### Electron affinity, surface energy and ionisation energy of films with (10-11) faces

Here we have 12 films with (10-11) faces, and for each one the table lists the electron affinity, surface energy and ionisation energy, all calculated with HSE06 in the unnamed plane-wave code.

| crystal | crystal structure | film | electron affinity (eV) | surface energy (J/m²) | ionisation energy (eV) |
|---|---|---|---|---|---|
| SrMg2As2(10-11) | P-3m1 | 16.9 Å | 2.11 | 0.52 | 4.143 |
| MgZn2N2(10-11) | P-3m1 | 12.8 Å | 2.96 | 1.05 | 4.251 |
| CaSnO3(10-11) | R-3 | 13.6 Å | 2.30 | 1.36 | 6.050 |
| Hf2CN4(10-11) | P-3m1 | 11.3 Å | 2.43 | 0.96 | 6.223 |
| MgGeO3(10-11) | R-3 | 16.4 Å | 2.70 | 1.69 | 7.040 |
| Sc6TeO12(10-11) | R-3 | 11.8 Å | 2.45 | 1.45 | 7.188 |
| TiZnO3(10-11) | R-3 | 8.4 Å | 3.15 | 1.11 | 7.727 |
| ZnGeO3(10-11) | R-3 | 16.5 Å | 4.51 | 1.40 | 8.126 |
| SrTa2O6(10-11) | P-31m | 10.4 Å | 2.18 | 0.71 | 8.168 |
| ZrGe2O6(10-11) | P-31m | 12.4 Å | 3.22 | 1.14 | 8.242 |
| CoAs2O6(10-11) | P-31m | 9.1 Å | 4.64 | 0.94 | 8.343 |
| GeO2(10-11) | P3_121 | 6.9 Å | 5.41 | 1.29 | 8.826 |

Of all the crystals here, GeO2(10-11) gives the largest electron affinity, 5.41 eV, and SrMg2As2(10-11) the smallest electron affinity, 2.11 eV. Broadly, crystals with a higher ionisation energy also have a larger electron affinity, though not every pair follows this. Take SrTa2O6(10-11) and MgZn2N2(10-11), though. The ionisation energy of SrTa2O6(10-11) is higher, 8.168 eV to 4.251 eV, but its electron affinity, at 2.18 eV, is smaller than the 2.96 eV of MgZn2N2(10-11). Averaging the electron affinity over the 4 crystals that contain germanium gives 3.96 eV. Over the others it gives 2.78 eV.